Calculated mean nearest-neighbour distance, electron–phonon coupling constant and lattice parameter c of crystals of space group R3m that contain nitrogen

The table below lists the mean nearest-neighbour distance, electron–phonon coupling constant and lattice parameter c of 12 crystals of space group R3m that contain nitrogen, all of which were calculated with r2SCAN in the unnamed plane-wave code.

| crystal | mean nearest-neighbour distance (Å) | electron–phonon coupling λ | c (Å) |
|---|---|---|---|
| TiVCN | 2.0826 | 0.778 | 14.6021 |
| WMoN | 2.1534 | 0.668 | 15.0805 |
| TiNbCN | 2.1597 | 0.734 | 15.2237 |
| HfTiN2 | 2.0251 | 0.554 | 16.3958 |
| ZrTaCN | 2.2327 | 0.713 | 15.8029 |
| Ti2AlN | 2.2600 | 0.270 | 20.5648 |
| TaNbCN | 2.1866 | 0.944 | 15.4643 |
| Ti2GaN | 2.2489 | 0.304 | 20.0794 |
| ZrHfCN | 2.2963 | 0.475 | 16.0210 |
| HfTiCN | 2.2025 | 0.489 | 15.3629 |
| HfTaCN | 2.2279 | 0.841 | 15.6746 |
| ZrTiN2 | 2.0221 | 0.603 | 16.5274 |

The electron–phonon coupling constant spans a range from 0.270 for Ti2AlN up to 0.944 for TaNbCN. As a rule, though not without exceptions, the crystals with a larger electron–phonon coupling constant are those with a smaller lattice parameter c. An exception to the trend appears when HfTaCN is compared with WMoN. The electron–phonon coupling constant of HfTaCN, 0.841, is larger than that of WMoN, 0.668, and still its lattice parameter c is larger, 15.6746 Å against 15.0805 Å. Another exception is found when ZrTaCN is compared with HfTiCN. With 0.713 against 0.489, ZrTaCN has the larger electron–phonon coupling constant of the two, yet its lattice parameter c is larger, namely 15.8029 Å as opposed to 15.3629 Å for HfTiCN. For the 3 crystals that contain tantalum, the mean electron–phonon coupling constant is 0.833, and for all other crystals in the table it is 0.542.

Calculations of this kind do not show whether all of these crystals can actually be made, and some of them exist only on paper.